### Calculated density of states near the Fermi level and Fermi velocity for crystals of two elements

The values of density of states near the Fermi level and Fermi velocity shown here for 11 crystals of two elements come from PBEsol+D3(BJ) calculations carried out in GPAW. The crystal structures were relaxed beforehand with r2SCAN. No calculation is needed for the mean atomic mass, which is fixed by the chemical formula.

```
crystal           DOS within 0.2 eV of the Fermi level (states/eV per atom)  mean atomic mass (u)  mean Fermi velocity (×10⁵ m/s)
InAu (P4/mmm)                                                          0.28                 155.9                           13.03
Cu2Ag (P-3m1)                                                          0.30                  78.3                           11.03
AgSn (R-3m)                                                            0.34                 113.3                           12.50
AgSn (CsCl type)                                                       0.37                 113.3                           11.79
AgSn (NiAs type)                                                       0.37                 113.3                           11.41
InAg (R-3m)                                                            0.37                 111.3                           11.47
InAg (CsCl type)                                                       0.40                 111.3                           11.69
AuSn (CsCl type)                                                       0.42                 157.8                           12.97
CuSe (rock salt)                                                       0.52                  71.3                            8.29
GaP (rock salt)                                                        0.54                  50.3                            8.27
LiO (rock salt)                                                        1.22                  11.5                            2.57
```

A higher mean atomic mass tends to go with a higher Fermi velocity, although not in every case. One exception is AgSn (NiAs type) against InAg (CsCl type): AgSn (NiAs type) has the higher mean atomic mass (113.3 u against 111.3 u), yet its Fermi velocity is lower, at 11.41 ×10⁵ m/s compared with 11.69 ×10⁵ m/s. Of all the entries, InAu comes out with the highest Fermi velocity (13.03 ×10⁵ m/s) and LiO with the lowest Fermi velocity (2.57 ×10⁵ m/s).